## On the maximum gap near the Fermi level and maximum atomic spin moment of point defects in crystals that contain sulfur

We consider here 6 point defects in crystals that contain sulfur, whose maximum gap near the Fermi level and maximum atomic spin moment were computed with PBE+D3(BJ) in CP2K and are listed in the table that follows.

| crystal | crystal structure | defect | max. gap near the Fermi level (eV) | max. spin moment of an atom (μB) |
|---|---|---|---|---|
| Ga3InSe3S | P3m1 | Se-on-In antisite, cell of 32 atoms | 0.7 | 0.5 |
| Sn2SeS3 | Pmc2_1 | P-doped, cell of 24 atoms | 0.2 | 0.4 |
| ZnCdP2S6 | C2 | P-on-S antisite (site 2 of 3), cell of 30 atoms | 1.4 | 0.5 |
| GaSBr | Pmmn | Se-doped, cell of 24 atoms | 0.8 | 0.8 |
| InS | C2/m | S-on-In antisite, +1% biaxial strain in the (001) plane, cell of 36 atoms | 0.5 | 0.3 |
| Sb2TeSeS | R3m | Si-doped, cell of 35 atoms | 0.2 | 0.3 |

A mean maximum gap near the Fermi level of 0.4 eV is found for the 3 crystals that contain selenium, and one of 0.9 eV for the remaining crystals. There is a general tendency for the maximum gap near the Fermi level to be larger in those crystals whose maximum atomic spin moment is larger. Compare P-doped Sn2SeS3 with the S-on-In antisite in InS: the maximum atomic spin moment is larger for P-doped Sn2SeS3 (0.4 μB, against 0.3 μB), whereas the maximum gap near the Fermi level is smaller (0.2 eV, against 0.5 eV).